Calculations with HSE06 in VASP 6.6.1 give the band gaps shown here. The set holds 16 crystals that contain sodium. Before these calculations, the crystal structures had been relaxed with another method, r2SCAN. The mean atomic mass is not a calculated result. It follows from the formula.

```
crystal    structure  band gap (eV)  mean atomic mass (u)
NaLiH2        P4/mmm          4.736                   8.0
NaF        rock salt          8.682                  21.0
NaScF4          R-3m          8.651                  24.0
NaNbO3           R3m          3.791                  32.8
NaLi2LaP2      P-3m1          1.217                  39.6
NaTi2BiO6       C2/m          4.122                  42.4
NaLiTa2O6         R3          6.194                  48.8
NaCuSe        P4/nmm          1.267                  55.2
NaCuBr2         R-3m          3.054                  61.6
NaAuO2          C2/m          2.932                  63.0
NaTaP2          R-3m          0.000                  66.5
NaCdSb          Pnma          0.661                  85.7
NaTaAs2         R-3m          0.000                  88.4
Ba3NaN      P6_3/mmc          0.000                  89.8
NaBiSe2       P4/mmm          0.000                  97.5
Na2PdI6       I4/mmm          0.658                 101.5
```

As a rule, a larger band gap goes with a lower mean atomic mass. Some crystals may not follow it. One exception is NaLiTa2O6 compared with NaNbO3. The band gap of NaLiTa2O6 is larger (6.194 eV against 3.791 eV). Its mean atomic mass, 48.8 u, is still higher than the 32.8 u of NaNbO3.